Calculated values of net spin moment per atom and band gap for sheets that contain bromine

Here we gather the calculated net spin moment per atom and band gap of 13 sheets that contain bromine. Every value was obtained with r2SCAN using the unnamed plane-wave code.

```
crystal        net moment per atom (μB)  band gap (eV)
V2Br3F3                           0.500          0.000
VBiAs2Br2                         0.286          0.000
GaNiS2BrCl                        0.029          0.000
Ti2Br3Cl3                         0.250          0.575
V2Br3Cl3                          0.500          0.000
VBiP2Br2                          0.054          0.000
V2Br3ClF2                         0.500          0.488
CoBr2                             1.000          1.532
V2Br3Cl2F                         0.500          0.625
NiBr2                             0.667          1.850
Ga2Ni2S4BrCl3                     0.029          0.000
GaNiS2Br2                         0.038          0.000
Ga2Ni2S4Br3Cl                     0.030          0.000
```

On the whole, the band gap and the net spin moment per atom rise together: where the band gap is larger, the net spin moment per atom is mostly larger too, with some exceptions. A counterexample is provided by Ti2Br3Cl3, whose band gap of 0.575 eV is larger than the 0.000 eV of V2Br3F3, while its net spin moment per atom (0.250 μB) is nevertheless smaller than the 0.500 μB of V2Br3F3. Grouping the table in two, the 4 crystals that contain sulfur reach a mean net spin moment per atom of 0.032 μB, and the other crystals one of 0.473 μB.